Hafnium-doped crystals, calculated distance to the site's neighbours, substitution energy and change in volume per atom

Below are distance to the site's neighbours, substitution energy and change in volume per atom of 7 hafnium-doped crystals. We calculated them with UPET at the PET-MAD-S 1.6 level.

<table>
<tr><th>crystal</th><th>crystal structure</th><th>defect</th><th>mean distance to neighbours (Å)</th><th>substitution energy (eV)</th><th>change in volume (%)</th></tr>
<tr><td>ZrN</td><td>rock salt</td><td>Hf-doped, cell of 32 atoms</td><td>2.2609</td><td>0.07</td><td>-0.257</td></tr>
<tr><td>TiAs</td><td>P6_3/mmc</td><td>Hf-doped, cell of 32 atoms</td><td>2.6493</td><td>-0.07</td><td>0.994</td></tr>
<tr><td>TiBe12</td><td>I4/mmm</td><td>Hf-doped, cell of 52 atoms</td><td>2.7091</td><td>-0.14</td><td>1.063</td></tr>
<tr><td>Ru</td><td>hcp</td><td>Hf-doped, cell of 36 atoms</td><td>2.7379</td><td>-0.68</td><td>1.257</td></tr>
<tr><td>ZrTaC2</td><td>R-3m</td><td>Hf-doped, cell of 28 atoms</td><td>2.3008</td><td>-0.83</td><td>0.755</td></tr>
<tr><td>MoP</td><td>WC type</td><td>Hf-doped, cell of 36 atoms</td><td>2.5112</td><td>-0.86</td><td>0.995</td></tr>
<tr><td>YB2</td><td>P6/mmm</td><td>Hf-doped, cell of 24 atoms</td><td>2.6324</td><td>-1.06</td><td>-2.909</td></tr>
</table>

The distance to the site's neighbours tends to follow the change in volume per atom. Higher values of one mostly come with higher values of the other. Hf-doped ZrTaC2 and Hf-doped YB2 go against this tendency. Hf-doped ZrTaC2 has the larger change in volume per atom (0.755 % against -2.909 %), but its distance to the site's neighbours is smaller (2.3008 Å against 2.6324 Å). The defects are neutral. Their energies are for atoms exchanged with the pure elements.